Using PBE+D4 as implemented in CP2K, we computed the band gaps of 10 crystals that contain nitrogen, and the table shows them side by side. Before these calculations, the crystal structures were relaxed with PBE. Mean atomic masses are fixed by the formula alone and are not outputs of the calculations.

| crystal | structure | mean atomic mass (u) | band gap (eV) |
|---|---|---|---|
| Si3N4 | Fd-3m | 20.0 | 3.31 |
| AlGaPN | R3m | 35.4 | 0.00 |
| KAgHN | R3m | 40.5 | 0.00 |
| AlGa5P2N4 | P3m1 | 41.1 | 0.00 |
| Si3N4 | I-43d | 20.0 | 4.03 |
| Al3Ga3SbN5 | P3m1 | 40.2 | 0.00 |
| GaBPN | R3m | 31.4 | 0.68 |
| Mg2Zn2Si4P3N5 | P1 | 28.4 | 1.80 |
| Al3InN4 | P-43m | 31.5 | 2.48 |
| Ag2HN | R3m | 57.7 | 0.00 |

GaBPN and Al3InN4 have nearly the same mean atomic mass, 31.4 u and 31.5 u, yet their band gaps differ clearly: 0.68 eV against 2.48 eV. Crystals with a higher mean atomic mass tend to have a smaller band gap. Al3InN4 and GaBPN do not fit the pattern. The mean atomic mass of Al3InN4, 31.5 u, is higher than that of GaBPN, 31.4 u, but its band gap is larger: 2.48 eV versus 0.68 eV.